The table lists the calculated transverse speed of sound, longitudinal speed of sound and elastic constant C44 of 17 crystals of space group P-4m2, obtained with PBE+D3(BJ) in CP2K 2026.2.

```json
[
  {"crystal": "CdHgTeS", "transverse speed of sound (km/s)": 1.2, "longitudinal speed of sound (km/s)": 3.1, "C44 (GPa)": 8.9},
  {"crystal": "CdHgS2", "transverse speed of sound (km/s)": 1.5, "longitudinal speed of sound (km/s)": 3.6, "C44 (GPa)": 22.6},
  {"crystal": "Cd6SeS5", "transverse speed of sound (km/s)": 1.8, "longitudinal speed of sound (km/s)": 4.0, "C44 (GPa)": 22.9},
  {"crystal": "InAlSb2", "transverse speed of sound (km/s)": 2.2, "longitudinal speed of sound (km/s)": 4.0, "C44 (GPa)": 31.3},
  {"crystal": "In2PN", "transverse speed of sound (km/s)": 2.5, "longitudinal speed of sound (km/s)": 4.9, "C44 (GPa)": 41.3},
  {"crystal": "AlInB2Sb4", "transverse speed of sound (km/s)": 2.5, "longitudinal speed of sound (km/s)": 4.5, "C44 (GPa)": 43.6},
  {"crystal": "GeSn2C", "transverse speed of sound (km/s)": 2.6, "longitudinal speed of sound (km/s)": 4.5, "C44 (GPa)": 51.2},
  {"crystal": "AlInAs2", "transverse speed of sound (km/s)": 2.6, "longitudinal speed of sound (km/s)": 4.7, "C44 (GPa)": 42.6},
  {"crystal": "InBAs2", "transverse speed of sound (km/s)": 2.7, "longitudinal speed of sound (km/s)": 4.8, "C44 (GPa)": 51.7},
  {"crystal": "AlInP2", "transverse speed of sound (km/s)": 3.2, "longitudinal speed of sound (km/s)": 5.9, "C44 (GPa)": 50.4},
  {"crystal": "Al4As3P", "transverse speed of sound (km/s)": 3.6, "longitudinal speed of sound (km/s)": 6.3, "C44 (GPa)": 56.1},
  {"crystal": "InAlN2", "transverse speed of sound (km/s)": 3.8, "longitudinal speed of sound (km/s)": 7.0, "C44 (GPa)": 107.8},
  {"crystal": "AlBAs2", "transverse speed of sound (km/s)": 3.9, "longitudinal speed of sound (km/s)": 6.4, "C44 (GPa)": 75.8},
  {"crystal": "B2SbAs", "transverse speed of sound (km/s)": 4.3, "longitudinal speed of sound (km/s)": 6.6, "C44 (GPa)": 123.2},
  {"crystal": "Al2PN", "transverse speed of sound (km/s)": 4.8, "longitudinal speed of sound (km/s)": 8.6, "C44 (GPa)": 90.6},
  {"crystal": "GaAlN2", "transverse speed of sound (km/s)": 4.9, "longitudinal speed of sound (km/s)": 8.5, "C44 (GPa)": 160.9},
  {"crystal": "B2PN", "transverse speed of sound (km/s)": 8.3, "longitudinal speed of sound (km/s)": 12.7, "C44 (GPa)": 254.0}
]
```

The highest elastic constant C44, 254.0 GPa, belongs to B2PN, the lowest, 8.9 GPa, to CdHgTeS. The transverse speed of sound broadly follows the elastic constant C44: crystals whose elastic constant C44 is higher mostly have a higher transverse speed of sound.

The tendency does not hold for AlInB2Sb4 and AlInAs2: the elastic constant C44 of AlInB2Sb4 is higher (43.6 GPa against 42.6 GPa), while its transverse speed of sound is lower (2.5 km/s against 2.6 km/s). The 5 crystals that contain nitrogen have a mean elastic constant C44 of 130.9 GPa, the others one of 48.4 GPa.